## Crystals that contain cobalt, calculated density and mean nearest-neighbour distance

The table below lists the density and mean nearest-neighbour distance of 13 crystals that contain cobalt, as calculated with PBE in GPAW. The mean atomic mass is included for reference. It is obtained from the formula, not from the calculations.

| crystal | mean atomic mass (u) | density (g/cm³) | mean nearest-neighbour distance (Å) |
|---|---|---|---|
| MgCoF4 (Cmmm) | 27 | 3.75 | 2.0252 |
| CoSi2 (fluorite) | 38 | 4.93 | 2.3263 |
| CoPdSi4 (R-3m) | 46 | 5.30 | 2.3439 |
| Ti2FeCo (Heusler) | 53 | 6.66 | 2.5735 |
| Ti3Co3SiGe2 (P-6) | 55 | 6.73 | 2.4242 |
| LaCo3Si2 (P6/mmm) | 62 | 7.05 | 2.4686 |
| Zr2Co2SbP (R3m) | 76 | 7.31 | 2.4636 |
| CaZrCo10 (P6/mmm) | 60 | 7.41 | 2.4829 |
| TiNb3Co4 (P4/mmm) | 70 | 8.17 | 2.6226 |
| Fe2CoNi (Cmmm) | 57 | 8.35 | 2.5157 |
| Co3Mo (Cu3Au type) | 68 | 9.78 | 2.5394 |
| Ta9Co2S6 (P-62m) | 114 | 10.49 | 2.4643 |
| Ta2Co (I4/mcm) | 140 | 14.92 | 2.5745 |

- The lowest density is obtained for MgCoF4, with 3.75 g/cm³, and the highest for Ta2Co, with 14.92 g/cm³.
- A higher density tends to go with a higher mean atomic mass in this table.
- Fe2CoNi and Zr2Co2SbP run against this tendency. Although Fe2CoNi has the higher density (8.35 g/cm³, compared with 7.31 g/cm³ for Zr2Co2SbP), its mean atomic mass of 57 u is lower than the 76 u of Zr2Co2SbP.
- The lower density of Zr2Co2SbP compared with Fe2CoNi results from the room taken up by its atoms: the volume per atom is 17.160 Å³ for Zr2Co2SbP against 11.403 Å³ for Fe2CoNi. The mean atomic mass of Zr2Co2SbP is in fact larger, but density is mass per volume, and the difference in volume is the greater effect.
- The 4 crystals that contain silicon have a mean density of 6.00 g/cm³, the others one of 8.54 g/cm³.